### Mean nearest-neighbour distance and longitudinal speed of sound of crystals of space group Imm2 that contain nitrogen

The following table contains calculated values: the mean nearest-neighbour distance and longitudinal speed of sound of 15 crystals of space group Imm2 that contain nitrogen, obtained with MACE-MPA-0 in MACE.

```
crystal      mean nearest-neighbour distance (Å)  longitudinal speed of sound (km/s)
TaMoN2                                     2.202                               7.098
Hf2Ti2TaN5                                 2.193                               6.180
Ta3WN4                                     2.193                               5.845
Zr3MoN2                                    2.178                               6.095
Hf2Ti2NbN5                                 2.177                               6.653
HfTiNbN3                                   2.177                               6.447
TiTaN2                                     2.170                               7.147
ZrHfTi2NbN5                                2.170                               7.241
Ti2Mo2CN3                                  2.145                               8.162
NbVN2                                      2.141                               8.299
TaVN2                                      2.134                               6.652
Ti2VW3N6                                   2.130                               7.128
VWN2                                       2.119                               6.731
Ga3Fe3N4Cl4                                2.077                               4.933
Ge3Sn3N8                                   2.011                               6.799
```

The mean nearest-neighbour distance is largest for TaMoN2, at 2.202 Å, and smallest for Ge3Sn3N8, at 2.011 Å. No clear connection between the longitudinal speed of sound and the mean nearest-neighbour distance can be seen among these crystals.